**Table of work function, band gap and surface energy for films with (11-20) faces**

The table holds calculated work function, band gap and surface energy. It covers 11 films with (11-20) faces. The calculations used AM05 in SIESTA 5.4.2.

```
crystal,crystal structure,film,work function (eV),band gap (eV),surface energy (J/m²)
Cd2NF(11-20),R-3m,6.9 Å,4.196,0.00,1.086
AlCoRh(11-20),P3m1,4.0 Å,3.984,0.00,2.417
NiRu2(11-20),P-3m1,6.6 Å,4.128,0.00,3.104
CaMg(11-20),R-3m,3.7 Å,1.766,0.00,0.740
LiVO2(11-20),R-3m,5.5 Å,3.139,0.00,1.308
Na3N(11-20),P6/mmm,8.9 Å,1.491,0.00,0.346
TiRh(11-20),R-3m,8.8 Å,3.353,0.00,2.119
ZrHf(11-20),WC type,7.9 Å,2.536,0.00,2.061
SbAs(11-20),R3m,4.0 Å,4.282,0.00,0.300
InCu2Sb(11-20),P-6m2,6.3 Å,4.445,0.00,1.036
Mg2PtSn(11-20),P6_3/mmc,11.5 Å,3.817,0.00,0.977
```

There is no clear link between the work function and the surface energy in these data. Compare Cd2NF(11-20) and NiRu2(11-20). Work function: 4.196 eV and 4.128 eV. Surface energy: 1.086 J/m² and 3.104 J/m². Similar work function, different surface energy. The surface energy ranges from 0.300 J/m² for SbAs(11-20) to 3.104 J/m² for NiRu2(11-20).